### Computed formation energy and lattice parameter a for crystals of space group Fm-3m that contain bromine

The table that follows gathers 10 crystals of space group Fm-3m that contain bromine together with their formation energy and lattice parameter a. The values are not measured but calculated, with PET-OMAD-S as implemented in UPET.

```
crystal,formation energy (eV/atom),a (Å)
Cs3LaBr6,-1.80,12.460
Cs2CdPbBr6,-1.38,11.335
Rb2SnBr6,-1.34,10.627
K2SnBr6,-1.30,10.522
Cs2AgBiBr6,-1.24,11.187
Cs2PtBr6,-1.20,10.618
Cs2SeBr6,-1.12,10.672
Rb2SeBr6,-1.07,10.470
K2SeBr6,-1.04,10.348
Ag2SnBr6,-0.31,10.087
```

I find that formation energy and lattice parameter a tend to move in opposite directions: where the formation energy is higher, the lattice parameter a is usually smaller. I note an exception in Cs2SeBr6 and K2SnBr6. Although Cs2SeBr6 has a higher formation energy (−1.12 eV/atom) than K2SnBr6 (−1.30 eV/atom), its lattice parameter a of 10.672 Å is larger than the 10.522 Å found for K2SnBr6. Averaged over the 5 crystals that contain caesium, the lattice parameter a is 11.254 Å. For the remaining crystals the mean is 10.411 Å.